**Calculated work function and surface energy of films that contain lead**

For 14 films that contain lead, the work function and surface energy were calculated with PBE in GPAW, and the results are collected in the table.

```
crystal	crystal structure	film	work function (eV)	surface energy (J/m²)
Hf2SiPb(100)	Pmn2_1	4.0 Å	4.3	1.068
Si6SnPb(11-20)	R3m	4.1 Å	4.6	0.670
LiCuPb(11-20)	P6_3/mmc	7.0 Å	4.1	0.643
Na2MgPb(10-10)	P6_3/mmc	17.8 Å	3.4	0.596
Pb6SeS5(100)	C2/m	6.4 Å	4.2	0.566
CdPtPb(100)	P4/nmm	7.1 Å	4.0	0.529
GePb(110)	zinc blende	13.7 Å	4.3	0.509
Na2Au2GePb(010)	Cm	6.9 Å	3.8	0.496
MgPb(10-10)	R-3m	9.3 Å	3.7	0.458
GeSn2Pb3(11-20)	P3m1	9.5 Å	4.1	0.416
AuRhPb4(100)	I422	14.2 Å	3.7	0.372
InPb(11-20)	R-3m	14.0 Å	3.7	0.341
MgPb3(11-20)	P-6m2	7.0 Å	3.6	0.326
Na2CdPb(110)	F-43m	10.6 Å	3.0	0.320
```

As a rule, the crystals with the higher surface energy are also those whose work function is larger. The trend does not hold everywhere. Compared with GeSn2Pb3(11-20), Na2MgPb(10-10) has a higher surface energy (0.596 J/m² against 0.416 J/m²), but its work function is smaller (3.4 eV against 4.1 eV). The work function ranges from 3.0 eV for Na2CdPb(110) to 4.6 eV for Si6SnPb(11-20). Of the crystals listed, 3 contain sodium. Their mean work function is 3.4 eV, while that of the others is 4.0 eV.